Band gap, formation energy and volume per atom across crystals that contain boron

Below are band gap, formation energy and volume per atom of 18 crystals that contain boron. None of the values is measured. They were computed in ABINIT with LDA. The formula determines the mean atomic mass. No calculation was involved.

```
crystal	structure	mean atomic mass (u)	band gap (eV)	formation energy (eV/atom)	volume per atom (Å³)
BN	zinc blende	12.4	4.46	-1.6106	5.7
Ni2B	I4/mcm	42.7	0.00	-0.3619	8.3
BN	R3m	12.4	3.98	-1.5498	8.6
Zr2AlB6	R-3m	30.5	0.00	-0.6940	9.4
Nb2VB6	R-3m	33.5	0.00	-0.7611	8.5
Al2BAsP2	I-4m2	33.6	0.53	-0.2505	17.5
BN	Fmm2	12.4	3.30	-1.5474	8.8
BN	rock salt	12.4	1.61	0.1048	5.2
BN	P-6m2	12.4	4.23	-1.5497	8.7
Mg3PbB	Pm-3m	58.2	0.00	0.1671	19.2
Mn2B	I4/mcm	40.2	0.00	-0.4977	8.3
BN	P6_3/mmc	12.4	3.44	-1.5475	8.8
InBN2	I-42d	38.4	2.07	-0.6064	9.3
Sc3PbB	Pm-3m	70.6	0.00	-0.5769	19.2
Cr2B	I4/mcm	38.3	0.00	-0.4161	8.9
BN	wurtzite	12.4	4.99	-1.5927	5.8
AlB2AsP2	I-4m2	30.9	0.42	-0.1904	14.6
ZrAl2B6	R-3m	23.3	0.00	-0.3092	9.0
```

The formation energy spans from −1.6106 eV/atom for BN (zinc blende) to 0.1671 eV/atom for Mg3PbB. The band gap and the formation energy tend to move in opposite directions. Crystals with a larger band gap mostly have a lower formation energy.

Compare BN (rock salt) with Zr2AlB6. The band gap of BN (rock salt) is larger, at 1.61 eV against 0.00 eV. The formation energy of BN (rock salt) is higher, at 0.1048 eV/atom against −0.6940 eV/atom. This breaks the trend. The tendency also breaks for Al2BAsP2 and Nb2VB6. Al2BAsP2 leads in band gap with 0.53 eV to 0.00 eV. Its formation energy of −0.2505 eV/atom is nonetheless higher than the −0.7611 eV/atom found for Nb2VB6. A mean formation energy of −1.2374 eV/atom holds for the 8 crystals that contain nitrogen. The remaining ones average −0.3891 eV/atom. With LDA, volumes usually fall slightly below measured ones. Densities rise slightly above measured values.